### Formation energy, lattice parameter b and density across crystals of space group P1 that contain arsenic

Using VASP with HSE06, we computed the formation energy, lattice parameter b and density of 8 crystals of space group P1 that contain arsenic. The table summarizes the results. As with all such calculations, it remains open whether all of these crystals can be made. Several exist only on paper.

| crystal | formation energy (eV/atom) | b (Å) | density (g/cm³) |
|---|---|---|---|
| Be2SiGeAsP3 | −0.3643 | 5.19 | 3.41 |
| Be2SiGeAs2P2 | −0.3385 | 5.25 | 3.81 |
| Be2SiGeAs3P | −0.3130 | 5.30 | 4.17 |
| Be2SiSnSbAs3 | −0.1870 | 5.58 | 4.88 |
| Be2SiSnSb2As2 | −0.1207 | 5.70 | 5.02 |
| Be2SiSnSb3As | −0.0537 | 5.81 | 5.11 |
| Cd4SiGe3As4P4 | −0.1705 | 6.87 | 4.94 |
| MgIn2SnAs4 | −0.3825 | 7.42 | 4.99 |

Broadly, a higher density goes with a larger lattice parameter b in this set. Compare Be2SiSnSb2As2 and Cd4SiGe3As4P4: Be2SiSnSb2As2 has the higher density, 5.02 g/cm³ against 4.94 g/cm³, yet its lattice parameter b of 5.70 Å is smaller than the 6.87 Å found for Cd4SiGe3As4P4. In this set, the lattice parameter b is largest for MgIn2SnAs4 (7.42 Å) and smallest for Be2SiGeAsP3 (5.19 Å).